Calculated maximum shift of a host atom, defect formation energy and outward shift of the neighbours of point defects in crystals that contain zinc

This table gives maximum shift of a host atom, defect formation energy and outward shift of the neighbours for 10 point defects in crystals that contain zinc. Calculations done in UPET 0.3.1 at the PET-MAD-S 1.6 level.

| crystal | crystal structure | defect | max. shift of a host atom (Å) | defect formation energy (eV) | mean outward shift of neighbours (Å) |
|---|---|---|---|---|---|
| Zn2CdS3 | P3m1 | Zn vacancy (site 1 of 4), cell of 35 atoms | 0.201 | 4.360 | 0.00 |
| Zn6CdHgS8 | P3m1 | S vacancy (site 4 of 8), cell of 47 atoms | 0.778 | 4.206 | -0.06 |
| Mg2Zn2SeS3 | P3m1 | Se vacancy, cell of 31 atoms | 0.720 | 4.041 | -0.29 |
| MgZnTe2 | P3m1 | Zn vacancy, cell of 35 atoms | 0.229 | 2.440 | -0.09 |
| ZnHg4Se5 | R3m | Se vacancy (site 3 of 5), cell of 29 atoms | 2.027 | 1.634 | -0.24 |
| Zn5HgTe6 | P3m1 | Te vacancy (site 4 of 6), cell of 35 atoms | 0.793 | 1.614 | -0.47 |
| Sc2ZnAl | Heusler | Zn vacancy, cell of 31 atoms | 0.039 | 1.570 | -0.04 |
| ZnCuS2 | P3m1 | Cu-on-Zn antisite, +2% biaxial strain in the (0001) plane, cell of 36 atoms | 0.071 | 1.469 | -0.06 |
| ZnCu | R-3m | Cu-on-Zn antisite, cell of 32 atoms | 0.039 | -0.171 | -0.02 |
| Zn2SeS | P-4m2 | S-on-Se antisite, cell of 32 atoms | 0.081 | -0.308 | -0.08 |

Close in maximum shift of a host atom, not in outward shift of the neighbours. The S vacancy in Zn6CdHgS8: 0.778 Å and -0.06 Å. The Te vacancy in Zn5HgTe6: 0.793 Å and -0.47 Å. As maximum shift of a host atom goes up, outward shift of the neighbours mostly goes down. A few rows do not fit. Not all pairs follow. For the Zn vacancy in Zn2CdS3, maximum shift of a host atom is 0.201 Å and outward shift of the neighbours is 0.00 Å. For the Zn vacancy in Sc2ZnAl, maximum shift of a host atom is 0.039 Å and outward shift of the neighbours is -0.04 Å. So the larger maximum shift of a host atom comes with the larger outward shift of the neighbours here. A further exception is the S vacancy in Zn6CdHgS8 versus the Zn vacancy in MgZnTe2. The S vacancy in Zn6CdHgS8 has maximum shift of a host atom 0.778 Å and outward shift of the neighbours -0.06 Å. The Zn vacancy in MgZnTe2 has maximum shift of a host atom 0.229 Å and outward shift of the neighbours -0.09 Å. The larger maximum shift of a host atom goes with the larger outward shift of the neighbours here too. Average maximum shift of a host atom: 1.199 Å over the 3 crystals that contain mercury, 0.197 Å over all others. Only neutral defects are considered. Atoms are exchanged with the pure elements.